Band gap and effective electron mass of crystals that contain zinc

Values of band gap and effective electron mass are given for 9 crystals that contain zinc. All were obtained from PBE calculations performed with VASP 6.6.1. PBE generally underestimates band gaps relative to experiment.

| crystal | structure | band gap (eV) | electron mass (mₑ) |
|---|---|---|---|
| Mg3ZnCd2O6 | Cm | 1.2 | 0.24 |
| Zn2Cd2SeS3 | Fmm2 | 1.1 | 0.12 |
| Mg2Zn5Te6S | R3m | 0.7 | 0.16 |
| Ca10ZnCdO12 | C2/m | 3.0 | 0.42 |
| Ca3Zn6BiAs3P2 | P31m | 0.3 | 0.14 |
| Ba2ZnB6O12 | R-3 | 4.7 | 0.54 |
| MgZn2SiO5 | P4/nmm | 1.9 | 0.30 |
| ZnSe | P6_3mc | 1.1 | 0.09 |
| Na2ZnSe2 | Ibam | 1.8 | 0.18 |

The effective electron mass is largest for Ba2ZnB6O12, at 0.54 mₑ, and smallest for ZnSe, at 0.09 mₑ. Where the effective electron mass is larger, the band gap is mostly larger too. Contrary to this tendency, the band gap of Ca3Zn6BiAs3P2 (0.3 eV) is smaller than that of ZnSe (1.1 eV), even though the effective electron mass of Ca3Zn6BiAs3P2 (0.14 mₑ) is larger than that of ZnSe (0.09 mₑ). Averaged over the 4 crystals that contain oxygen, the effective electron mass is 0.38 mₑ. Over the other crystals it is 0.14 mₑ.